Maximum atomic spin moment, defect formation energy, maximum shift of a host atom and density of states near the Fermi level of point defects in crystals that contain tellurium

We have now calculated the maximum atomic spin moment, defect formation energy, maximum shift of a host atom and density of states near the Fermi level for 6 point defects in crystals that contain tellurium, using rVV10 in the unnamed code, and the results are collected in the table.

| crystal | crystal structure | defect | max. spin moment of an atom (μB) | defect formation energy (eV) | max. shift of a host atom (Å) | DOS within 0.4 eV of the Fermi level (states/eV per atom) |
|---|---|---|---|---|---|---|
| V2Mo2Te7Se | P3m1 | Mo vacancy (site 1 of 2), cell of 35 atoms | 1.0 | 3.0 | 0.1 | 0.6 |
| VSnTe4 | P2/m | C interstitial, cell of 25 atoms | 1.3 | 2.8 | 0.7 | 0.7 |
| VWTe2Se2 | P-6m2 | Se interstitial, cell of 25 atoms | 0.5 | 1.9 | 1.3 | 0.4 |
| VMoTe3S | P3m1 | Te vacancy (site 1 of 3), cell of 23 atoms | 0.3 | 1.2 | 1.2 | 0.5 |
| FeTe | P4/nmm | Fe interstitial, cell of 33 atoms | 2.2 | 0.5 | 0.1 | 0.8 |
| Cr2FeAuTe6 | R3 | Cr vacancy (7-fold site), cell of 29 atoms | 2.9 | 0.4 | 1.1 | 0.7 |

The maximum atomic spin moment ranges from 0.3 μB for the Te vacancy in VMoTe3S up to 2.9 μB for the Cr vacancy in Cr2FeAuTe6. As a rough rule here, the larger the maximum atomic spin moment, the higher the density of states near the Fermi level. The Se interstitial in VWTe2Se2 and the Te vacancy in VMoTe3S go against this. The maximum atomic spin moment of the Se interstitial in VWTe2Se2 is larger (0.5 μB versus 0.3 μB), but its density of states near the Fermi level, 0.4 states/eV per atom, is lower than the 0.5 states/eV per atom of the Te vacancy in VMoTe3S.

Defects are taken as neutral throughout, and atoms are exchanged with the pure elements when computing their energies.